Computed linear thermal expansion coefficient at 300 K, lattice parameter c, longitudinal speed of sound and elastic constant C44 across crystals of space group P4/nmm that contain fluorine

Here we present linear thermal expansion coefficient at 300 K, lattice parameter c, longitudinal speed of sound and elastic constant C44 for 15 crystals of space group P4/nmm that contain fluorine, all calculated with PET-OMAD-S in UPET 0.3.1.

```
crystal  linear thermal expansion at 300 K (×10⁻⁶/K)  c (Å)  longitudinal speed of sound (km/s)  C44 (GPa)
BaAgTeF                                         25.3   9.50                                3.11       15.5
BaBrF                                           25.1   7.39                                3.44       17.9
PbBrF                                           34.6   7.56                                2.88       18.5
PbClF                                           31.7   7.19                                3.32       18.9
BaClF                                           23.1   7.19                                3.87       19.1
SrAgTeF                                         19.8   9.50                                3.50       23.4
CaAgTeF                                         24.3   9.52                                3.81       24.9
SrBrF                                           24.4   7.33                                3.88       26.3
SrClF                                           20.1   6.91                                4.62       26.5
CaZnAsF                                         15.7   8.68                                4.68       30.2
SrZnAsF                                         20.8   9.01                                4.23       32.6
BaZnAsF                                         18.4   9.44                                3.89       33.4
BaAgSF                                          20.9   9.20                                3.93       33.5
CaClF                                           22.5   6.76                                5.58       34.2
BaCuSF                                          19.0   8.97                                4.30       37.1
```

The elastic constant C44 is highest for BaCuSF (37.1 GPa) and lowest for BaAgTeF (15.5 GPa). The elastic constant C44 and the longitudinal speed of sound broadly rise together: where the elastic constant C44 is higher, the longitudinal speed of sound is mostly higher.

Compare BaZnAsF and SrClF: the elastic constant C44 is higher for BaZnAsF (33.4 GPa against 26.5 GPa), while the longitudinal speed of sound of BaZnAsF is lower (3.89 km/s against 4.62 km/s). For the 3 crystals that contain zinc, the elastic constant C44 averages 32.1 GPa. The other crystals average 24.6 GPa.